Calculated formation energy, density and lattice parameter a of crystals of space group Fd-3m

This table shows the formation energy, density and lattice parameter a of 10 crystals of space group Fd-3m. None of the values is measured: all were calculated in SIESTA with WC.

| crystal | formation energy (eV/atom) | density (g/cm³) | a (Å) |
|---|---|---|---|
| Cd2Re2O7 | -1.48 | 8.760 | 10.25 |
| Ta2Cd2O7 | -2.39 | 8.297 | 10.38 |
| AuO2 | 0.25 | 8.023 | 9.12 |
| Mn2Cd2O7 | -1.44 | 6.327 | 9.79 |
| Nb2Cd2O7 | -2.23 | 6.198 | 10.39 |
| AgO2 | 0.30 | 5.174 | 8.96 |
| Si3N4 | -1.31 | 3.971 | 7.77 |
| TiS2 | -1.54 | 3.340 | 9.62 |
| GeO2 | -1.33 | 2.693 | 8.02 |
| LiO2 | 0.21 | 1.332 | 9.19 |

- There is a tendency in the table for the formation energy to be lower where the lattice parameter a is larger.
- AuO2 and Si3N4 are one example that goes against this tendency. AuO2 has the larger lattice parameter a (9.12 Å against 7.77 Å), but its formation energy is higher: 0.25 eV/atom against -1.31 eV/atom.
- Among the crystals in the table, AgO2 has the highest formation energy (0.30 eV/atom), and Ta2Cd2O7 has the lowest formation energy (-2.39 eV/atom).
- The mean formation energy is -1.89 eV/atom for the 4 crystals that contain cadmium, and -0.57 eV/atom for those that do not.